The table lists the effective hole mass, effective electron mass and band gap of 13 crystals that contain zinc, calculated with PBE in VASP 6.6.1.

| crystal | hole mass (mₑ) | electron mass (mₑ) | band gap (eV) |
|---|---|---|---|
| Li4ZnCd3P4 (P-43m) | 0.2 | 0.086 | 0.791 |
| Zn5Te3Se2 (I-4m2) | 0.2 | 0.078 | 0.887 |
| Zn3CdSe2S2 (Pm) | 0.3 | 0.113 | 0.843 |
| MgZnTeSe (P3m1) | 0.3 | 0.104 | 0.472 |
| Zn4SeS3 (R3m) | 0.4 | 0.147 | 1.442 |
| CaZnTe2 (R-3m) | 0.4 | 0.240 | 0.362 |
| Zn2Be2SeS3 (P3m1) | 0.4 | 0.239 | 2.058 |
| MgZnGeSnN4 (P1) | 0.4 | 0.147 | 1.193 |
| Ca2Zn2SeS3 (P3m1) | 0.5 | 0.224 | 1.569 |
| MnZn4S5 (P6_3mc) | 0.7 | 2.521 | 0.489 |
| K2Zn3P2I2 (Ima2) | 0.9 | 0.254 | 2.291 |
| Mg6ZnCdO8 (C2/m) | 1.1 | 0.329 | 2.574 |
| MgZnSnO4 (Pmc2_1) | 3.0 | 0.220 | 1.570 |

Ca2Zn2SeS3 and MgZnSnO4 have nearly the same effective electron mass (0.224 mₑ and 0.220 mₑ) but clearly different effective hole masses (0.5 mₑ and 3.0 mₑ). A larger effective electron mass is, for most entries, accompanied by a larger effective hole mass. This does not apply to every pair. CaZnTe2 has a larger effective electron mass than MgZnSnO4 (0.240 mₑ and 0.220 mₑ) and nevertheless a smaller effective hole mass (0.4 mₑ and 3.0 mₑ). Among the entries, 4 crystals contain magnesium. Their mean effective hole mass is 1.2 mₑ, against 0.4 mₑ for the rest of the table.